### Formation energy, band gap, density and volume per atom of crystals that contain oxygen, computed values

All formation energy, band gap, density and volume per atom values for the 9 crystals that contain oxygen below were calculated in VASP 6.6.1 at the GAM level.

| crystal | formation energy (eV/atom) | band gap (eV) | density (g/cm³) | volume per atom (Å³) |
|---|---|---|---|---|
| CaSnO3 (I4/mcm) | -1.95 | 2.1 | 5.227 | 13.1 |
| Na2InH4O4F (P4/nmm) | -1.39 | 3.1 | 2.620 | 13.1 |
| AlWO4 (C2/m) | -1.91 | 1.2 | 7.457 | 10.2 |
| Lu2NiO4 (I4/mmm) | -2.01 | 0.6 | 9.215 | 12.2 |
| Y2NiO4 (I4/mmm) | -2.11 | 0.6 | 5.745 | 12.4 |
| ZnSnO3 (I4/mcm) | -1.08 | 0.5 | 6.201 | 12.4 |
| Sc2O3 (C2/m) | -3.04 | 3.8 | 3.666 | 12.5 |
| KBaTa2O6 (Fm-3m) | -2.37 | 0.0 | 7.736 | 13.6 |
| BaMg2O3 (Immm) | -2.20 | 3.3 | 4.694 | 13.8 |

The band gap is largest for Sc2O3, at 3.8 eV, and smallest for KBaTa2O6, at 0.0 eV. The density and the band gap tend to move in opposite directions: where the density is higher, the band gap is mostly smaller. This is not without exceptions. AlWO4, whose density of 7.457 g/cm³ is higher than that of Y2NiO4 (5.745 g/cm³), has a band gap of 1.2 eV, which is larger than the 0.6 eV of Y2NiO4.